### Crystals of space group R-3m that contain phosphorus: elastic constant C44, formation energy, elastic constant C12 and shear modulus

Calculations with PET-OMat-S in UPET gave the elastic constant C44, formation energy, elastic constant C12 and shear modulus of 11 crystals of space group R-3m that contain phosphorus, which are listed in the table.

```
crystal    C44 (GPa)  formation energy (eV/atom)  C12 (GPa)  shear modulus (GPa)
Al2Ni3P         43.6                     −0.4813      119.7                 57.5
Al2AsP          55.6                     −0.2685       59.8                 48.3
LuTaP2Cl2       24.8                     −0.5968       66.2                 16.9
CuPTe2          37.4                      0.1457       49.6                 29.6
LaTaP2Cl2       26.0                     −0.7495       74.6                 10.3
Ni3Ag2P         54.9                     −0.1119      103.9                 54.8
Ga2AsP          39.2                     −0.0189       52.7                 30.1
In2AsP          37.7                     −0.0080       37.6                 27.8
Rb2K2PCl         5.2                     −0.7548        6.5                  4.8
Sr2PCl          14.0                     −1.7544       18.2                 17.6
In2SbP          23.0                      0.0223       37.0                 18.5
```

At the two ends of the range of elastic constant C44 stood Al2AsP with 55.6 GPa and Rb2K2PCl with 5.2 GPa. In most pairs of crystals, the one with the higher elastic constant C44 also had the higher shear modulus. An example that did not follow was Al2AsP against Al2Ni3P. The elastic constant C44 was 55.6 GPa for Al2AsP and 43.6 GPa for Al2Ni3P, yet the shear modulus of Al2AsP (48.3 GPa) was lower than that of Al2Ni3P (57.5 GPa). Likewise, LaTaP2Cl2 had a higher elastic constant C44 than Sr2PCl, 26.0 GPa compared with 14.0 GPa. Its shear modulus, at 10.3 GPa, was nevertheless lower than the 17.6 GPa recorded for Sr2PCl. Of the crystals in the table, 4 contain chlorine. Their mean elastic constant C44 was 17.5 GPa, against 41.6 GPa for the others. The series Al2AsP 55.6 GPa, Ga2AsP 39.2 GPa, In2AsP 37.7 GPa differed in only one element, taken from successive rows of one group, and its elastic constant C44 decreased step by step.